Calculations with r2SCAN in GPAW gave the minimum direct gap, formation energy, effective hole mass and effective electron mass listed here for 9 crystals that contain scandium.

\begin{tabular}{lrrrr}
\hline
crystal & minimum direct gap (eV) & formation energy (eV/atom) & hole mass (mₑ) & electron mass (mₑ) \\
\hline
ScNbSi2O8 (I-4m2) & 3.547 & -3.1125 & 2.43 & 2.107 \\
Sc2ZnGeO6 (P-6m2) & 0.538 & -2.6469 & 1.07 & 0.552 \\
Y3Sc2AlN6 (Cm) & 0.959 & -1.8093 & 0.47 & 0.256 \\
Sc4InN5 (I4/m) & 1.843 & -1.7153 & 0.46 & 0.528 \\
ScAgS2 (P3m1) & 2.282 & -1.4542 & 0.48 & 0.929 \\
YScInN3 (I4mm) & 1.095 & -1.3085 & 0.41 & 0.337 \\
ScAlP2 (P3m1) & 2.140 & -0.9040 & 2.13 & 0.908 \\
ScIn2N3 (P3m1) & 0.986 & -0.6913 & 0.49 & 0.168 \\
ScIn3N4 (Cm) & 1.025 & -0.5375 & 0.37 & 0.150 \\
\hline
\end{tabular}

On the whole, the effective hole mass rose with the effective electron mass, though not in every case. One exception was Sc4InN5: its effective electron mass was larger than that of ScIn2N3 (0.528 mₑ against 0.168 mₑ), yet its effective hole mass was smaller (0.46 mₑ against 0.49 mₑ). The tendency also failed for ScAgS2 and Sc2ZnGeO6. Here ScAgS2 was the crystal with the larger effective electron mass, 0.929 mₑ compared with 0.552 mₑ, and still its effective hole mass was smaller than that of Sc2ZnGeO6: 0.48 mₑ against 1.07 mₑ.